The mean nearest-neighbour distance and density of 17 crystals of three elements follow. They were calculated with SevenNet, using SevenNet-0.

```
crystal          structure  mean nearest-neighbour distance (Å)  density (g/cm³)
SrNiPt                Imma                                2.849            10.06
ErCuSn        half-Heusler                                2.791             8.67
In2Cd5Ag            I4/mmm                                3.123             8.10
NdRuO3    cubic perovskite                                2.147             7.81
Ba3SeO2              P-3m1                                2.926             5.48
Ti3AlCu2              Pmmn                                2.628             5.45
TiNbO4               P-4m2                                1.984             5.43
Ti4TeS3              P-6m2                                2.509             5.27
ZrTiH2                Pmmm                                1.918             5.12
LaSiO                 R-3m                                2.419             4.97
AlWS4                 C2/m                                2.312             4.72
MgZn2O3                 Cm                                1.996             4.55
AlFeF5                Immm                                1.839             3.43
GaPO4               P3_121                                1.595             3.34
Rb2SiF6              Fm-3m                                2.021             3.27
Mg2TeS                P3m1                                2.579             3.05
TiGeO4               P-3m1                                1.765             2.21
```

The density and the mean nearest-neighbour distance tend to rise together. A higher density usually comes with a larger mean nearest-neighbour distance. Compare TiNbO4 and Mg2TeS. The density of TiNbO4 is higher: 5.43 g/cm³ against 3.05 g/cm³. But its mean nearest-neighbour distance is smaller: 1.984 Å against 2.579 Å. A close density does not imply a close mean nearest-neighbour distance. For Ba3SeO2 the values are 5.48 g/cm³ and 2.926 Å. For TiNbO4 they are 5.43 g/cm³ and 1.984 Å. The mean nearest-neighbour distance ranges from 1.595 Å for GaPO4 to 3.123 Å for In2Cd5Ag.